## Maximum atomic spin moment, maximum gap near the Fermi level and defect formation energy computed for copper interstitials

Here are 7 copper interstitials. For each I give the maximum atomic spin moment, maximum gap near the Fermi level and defect formation energy as I calculated them at the PBEsol level with GPAW.

```
crystal    crystal structure                             defect  max. spin moment of an atom (μB)  max. gap near the Fermi level (eV)  defect formation energy (eV)
Zr2HfTiO8                I-4  Cu interstitial, cell of 25 atoms                             0.367                               2.187                           4.3
CsHF2                 I4/mcm  Cu interstitial, cell of 33 atoms                             0.509                               2.297                           3.4
CaBr2               P4_2/mnm  Cu interstitial, cell of 25 atoms                             0.183                               1.611                           3.2
SiO2                  P3_121  Cu interstitial, cell of 28 atoms                             0.201                               1.613                           4.4
CaF2                fluorite  Cu interstitial, cell of 25 atoms                             0.277                               1.771                           5.4
AlH6ClO4                C2/c  Cu interstitial, cell of 49 atoms                             0.196                               1.253                           3.5
KCuO                  I4/mmm  Cu interstitial, cell of 37 atoms                             0.131                               0.537                           2.1
```

The Cu interstitial in CsHF2 comes out on top in maximum gap near the Fermi level at 2.297 eV, while the Cu interstitial in KCuO sits at the bottom with 0.537 eV. I see a general trend: a larger maximum atomic spin moment usually comes with a larger maximum gap near the Fermi level. An exception I noticed is the Cu interstitial in AlH6ClO4: its maximum atomic spin moment of 0.196 μB is above the 0.183 μB of the Cu interstitial in CaBr2, but its maximum gap near the Fermi level, 1.253 eV, is smaller than the 1.611 eV I get for the Cu interstitial in CaBr2. I averaged the maximum gap near the Fermi level separately: 1.397 eV for the 4 crystals that contain oxygen, and 1.893 eV for the rest. All defects here are neutral. I computed their energies with atoms exchanged with the pure elements.